Minimum direct gap and electron affinity for a set of films that contain oxygen

This table records the minimum direct gap and electron affinity calculated for 8 films that contain oxygen. CP2K was used with PBE+D4 throughout.

| crystal | crystal structure | film | minimum direct gap (eV) | electron affinity (eV) |
|---|---|---|---|---|
| Al2O3(0001) | R-3c | 8.7 Å | 5.1 | 1.6 |
| CaSO4(110) | F-43m | 9.0 Å | 3.9 | 2.6 |
| KBrO3(11-20) | R3m | 14.8 Å | 3.6 | 2.8 |
| MgO(11-20) | P6_3/mmc | 5.2 Å | 2.9 | 2.3 |
| Li2In2S3O(11-20) | – | 8 Å, O at the surface | 2.3 | 3.5 |
| Bi2SeO2(101) | I4/mmm | 7.5 Å | 1.8 | 3.0 |
| Bi2TeO2(101) | I4/mmm | 3.8 Å | 1.2 | 3.8 |
| ZnO(10-10) | – | 8 Å, O at the surface | 1.0 | 4.9 |

The minimum direct gap ranged from 1.0 eV for ZnO(10-10) to 5.1 eV for Al2O3(0001). In most cases, a larger electron affinity went with a smaller minimum direct gap. One counterexample was CaSO4(110), whose electron affinity of 2.6 eV was larger than that of MgO(11-20), at 2.3 eV. Its minimum direct gap, 3.9 eV, was nevertheless larger than the 2.9 eV found for MgO(11-20).